## Calculated band gaps for crystals of space group Cmmm that contain chlorine

The table below lists the band gaps of 8 crystals of space group Cmmm that contain chlorine, calculated with r2SCAN in GPAW. Note the mean atomic mass column: it comes straight from the formula rather than from the calculations.

| crystal | mean atomic mass (u) | band gap (eV) |
|---|---|---|
| PbBrCl | 107.5 | 3.02 |
| Ba2Cl2O | 72.3 | 3.40 |
| K2PbPCl | 70.4 | 0.00 |
| CsAsCl4 | 58.3 | 2.20 |
| Sr2Cl2O | 52.4 | 3.91 |
| CaBrCl | 51.8 | 5.38 |
| RbKSr2Cl6 | 51.3 | 5.51 |
| Li2CoCl4 | 30.7 | 0.00 |

No clear trend links the mean atomic mass to the band gap in these results.